This brief collects calculated values of maximum zone-centre phonon frequency without LO shift and Young's modulus for 10 crystals that contain tellurium. All calculations were done with PBE in GPAW.

<table>
<tr><th>crystal</th><th>structure</th><th>max. phonon at Γ, no LO shift (cm⁻¹)</th><th>Young's modulus (GPa)</th></tr>
<tr><td>AlInTe3</td><td>P6_3/mmc</td><td>295.1</td><td>30</td></tr>
<tr><td>MgHg2Te2Se</td><td>P3m1</td><td>275.3</td><td>34</td></tr>
<tr><td>Zn3TeSeS</td><td>P3m1</td><td>295.1</td><td>69</td></tr>
<tr><td>Zn3Te2S</td><td>I-4m2</td><td>255.6</td><td>64</td></tr>
<tr><td>Zn2CdTeSe2</td><td>P3m1</td><td>213.8</td><td>54</td></tr>
<tr><td>Cd4Te3Se</td><td>P-43m</td><td>153.0</td><td>37</td></tr>
<tr><td>Cd2TeSe</td><td>P-4m2</td><td>154.8</td><td>38</td></tr>
<tr><td>CuAu2TeS3I</td><td>Cm</td><td>335.1</td><td>18</td></tr>
<tr><td>NbTe4</td><td>P4/mcc</td><td>218.9</td><td>51</td></tr>
<tr><td>Zn2TeSe</td><td>R3m</td><td>200.0</td><td>63</td></tr>
</table>

Knowing the Young's modulus of a crystal here says little about its maximum zone-centre phonon frequency without LO shift.

These results say nothing about whether each crystal can actually be made. Some are known only from calculations.